This table collects calculated values of maximum shift of a host atom and outward shift of the neighbours for 13 phosphorus vacancies. The calculations used PBEsol as implemented in VASP.

```
crystal,crystal structure,defect,max. shift of a host atom (Å),mean outward shift of neighbours (Å)
B3Sb2P,P3m1,"P vacancy, +1% biaxial strain in the (0001) plane, cell of 53 atoms",0.44,0.313
GaB4P5,Cm,"P vacancy (site 1 of 5), cell of 29 atoms",0.33,0.257
Ta2Nb3P5,P-6m2,"P vacancy (site 2 of 3), cell of 29 atoms",0.04,-0.013
WP,WC type,"P vacancy, cell of 35 atoms",0.06,-0.013
BaZn2P2,I4/mmm,"P vacancy, cell of 24 atoms",0.13,-0.123
Fe2P,P-62m,"P vacancy (site 2 of 2), cell of 26 atoms",0.32,-0.145
GaIn2P3,P3m1,"P vacancy (next to 1 Ga and 3 In), cell of 23 atoms",0.29,-0.159
GaP,R-3m,"P vacancy, +0.75% biaxial strain in the (0001) plane, cell of 27 atoms",0.45,-0.227
AlGa2P3,I-4m2,"P vacancy (next to 4 Ga), cell of 29 atoms",0.26,-0.229
Al5As3P2,Cm,"P vacancy (site 1 of 2), cell of 29 atoms",0.54,-0.230
Ga6AsP5,P3m1,"P vacancy (site 2 of 5), cell of 35 atoms",0.64,-0.276
Al2Ga4P3N3,P3m1,"P vacancy (site 2 of 3), cell of 35 atoms",0.54,-0.429
Ga3SbAsP,P3m1,"P vacancy, cell of 23 atoms",1.83,-0.482
```

On the whole, the crystals with the larger outward shift of the neighbours are those with the smaller maximum shift of a host atom. Compare the P vacancy in B3Sb2P with the P vacancy in BaZn2P2. The outward shift of the neighbours is 0.313 Å for the P vacancy in B3Sb2P and -0.123 Å for the P vacancy in BaZn2P2. The maximum shift of a host atom, however, is 0.44 Å for the P vacancy in B3Sb2P and 0.13 Å for the P vacancy in BaZn2P2, so it is larger for the P vacancy in B3Sb2P. For the 3 crystals that contain arsenic, the mean outward shift of the neighbours is -0.329 Å. It is -0.077 Å for all other crystals.